**On the minimum direct gap and ionisation energy of films with (010) faces**

For 20 films with (010) faces, the minimum direct gap and ionisation energy were calculated with WC using SIESTA, and the results are gathered in the following table. The crystal structures used in these calculations had previously been relaxed with PBEsol.

| crystal | crystal structure | film | minimum direct gap (eV) | ionisation energy (eV) |
|---|---|---|---|---|
| Sc3Al2N5(010) | Immm | 6.6 Å | 0.837 | 3.78 |
| Ge5Sn(010) | Imm2 | 18.5 Å, H-capped | 0.216 | 4.08 |
| ZnSb(010) | Pbca | 11.5 Å | 0.818 | 4.41 |
| Ti2N2O(010) | Cmc2_1 | 9.0 Å | 2.232 | 4.49 |
| AlGa2Sb2As(010) | Imm2 | 8.5 Å | 0.860 | 4.59 |
| TiPdSi2(010) | Pmc2_1 | 4.8 Å | 0.217 | 4.64 |
| Si4GeSn(010) | Cm | 8.0 Å, H-capped | 1.153 | 4.65 |
| GaAgAsBr(010) | Cc | 12.5 Å | 0.784 | 4.75 |
| SiC(010) | Cm | 5.9 Å | 0.348 | 4.81 |
| AlIn2As3(010) | Imm2 | 12.6 Å | 1.041 | 4.93 |
| Ga4TeSe5(010) | – | 12 Å, Te at the surface | 1.304 | 4.98 |
| Al3Ga2InAs6(010) | Cm | 12.2 Å | 1.307 | 5.08 |
| ZnCdHgTe3(010) | Imm2 | 6.7 Å | 1.487 | 5.08 |
| ZnHg3Te2Se2(010) | Cm | 6.6 Å | 1.267 | 5.09 |
| La2ScInO6(010) | P2_1/c | 5.9 Å | 2.961 | 5.26 |
| Ga4Se5S(010) | – | 12 Å, S at the surface | 1.415 | 5.28 |
| CdSbS2Br(010) | C2/m | 5.9 Å | 1.015 | 5.74 |
| ZnCd3Se3S(010) | Cm | 10.4 Å | 1.721 | 5.87 |
| AlHO2(010) | Pnma | 7.1 Å | 3.971 | 6.59 |
| TiGeO4(010) | Cmmm | 6.4 Å | 1.757 | 7.82 |

Looking across the table, the ionisation energy is mostly higher where the minimum direct gap is larger, even if this does not hold for every pair of crystals. An exception can be seen in Ti2N2O(010) compared with CdSbS2Br(010), since Ti2N2O(010) has a larger minimum direct gap (2.232 eV as opposed to 1.015 eV) but a lower ionisation energy (4.49 eV as opposed to 5.74 eV). Of all the crystals listed, TiGeO4(010) shows the highest ionisation energy (7.82 eV), while the lowest ionisation energy belongs to Sc3Al2N5(010) (3.78 eV).